Table of minimum direct gap and effective electron mass for crystals that contain tantalum

Please find below the minimum direct gap and effective electron mass of 17 crystals that contain tantalum, which I calculated with mBJ in VASP 6.6.1. The structures were not relaxed in these calculations but had been relaxed with PBEsol before. I should add that the mean atomic mass comes from the formula, not from the calculations.

| crystal | structure | minimum direct gap (eV) | electron mass (mₑ) | mean atomic mass (u) |
|---|---|---|---|---|
| KLiTaNbO6 | R3 | 3.702 | 1.756 | 41.59 |
| YTaO4 | P2/c | 5.575 | 1.964 | 55.64 |
| Ta2O5 | C2/c | 4.569 | 2.411 | 63.13 |
| LuScTa2O8 | P2 | 5.399 | 2.041 | 59.15 |
| TaInO4 | P2/c | 5.413 | 1.215 | 59.96 |
| TaNbAg2O6 | R-3 | 1.688 | 0.596 | 58.56 |
| Li2TaNbO6 | R-3 | 3.982 | 0.796 | 38.37 |
| Li2TaSbO6 | R3 | 4.705 | 0.680 | 41.26 |
| YTaGe2O6 | Fm-3m | 2.218 | 0.367 | 51.11 |
| LuTaGe2O6 | Fm-3m | 2.382 | 0.356 | 59.72 |
| Li2TaNbO6 | P4/m | 3.431 | 0.602 | 38.37 |
| TaSbO5 | P2/m | 2.562 | 0.493 | 54.67 |
| LaY5Ta2O14 | C2/m | 4.678 | 1.964 | 53.15 |
| LuYTa2O8 | P2 | 5.590 | 2.352 | 62.81 |
| TaNbAg2O6 | R3 | 1.874 | 0.749 | 58.56 |
| TaSbO5 | Cmcm | 3.631 | 0.476 | 54.67 |
| YTaO4 | P2_1 | 4.599 | 1.721 | 55.64 |

Of the crystals in the table, Ta2O5 has the largest effective electron mass, at 2.411 mₑ, and LuTaGe2O6 has the smallest effective electron mass, at 0.356 mₑ. There is a general tendency for the effective electron mass to be larger where the minimum direct gap is larger. For TaInO4 and Ta2O5 the tendency is reversed. The minimum direct gap is 5.413 eV for TaInO4 and 4.569 eV for Ta2O5, while the effective electron mass is 1.215 mₑ and 2.411 mₑ, so that the effective electron mass of TaInO4 is smaller despite its larger minimum direct gap. A further exception concerns Li2TaSbO6 and KLiTaNbO6: Li2TaSbO6 has the larger minimum direct gap of the two (4.705 eV against 3.702 eV), yet its effective electron mass is smaller than that of KLiTaNbO6 (0.680 mₑ against 1.756 mₑ). The minimum direct gap is 3.702 eV for KLiTaNbO6 and 3.631 eV for TaSbO5 (Cmcm), practically the same. The effective electron mass, by contrast, is 1.756 mₑ and 0.476 mₑ respectively. Of the crystals in the table, 3 contain antimony. Their mean effective electron mass is 0.550 mₑ, while that of the others is 1.349 mₑ.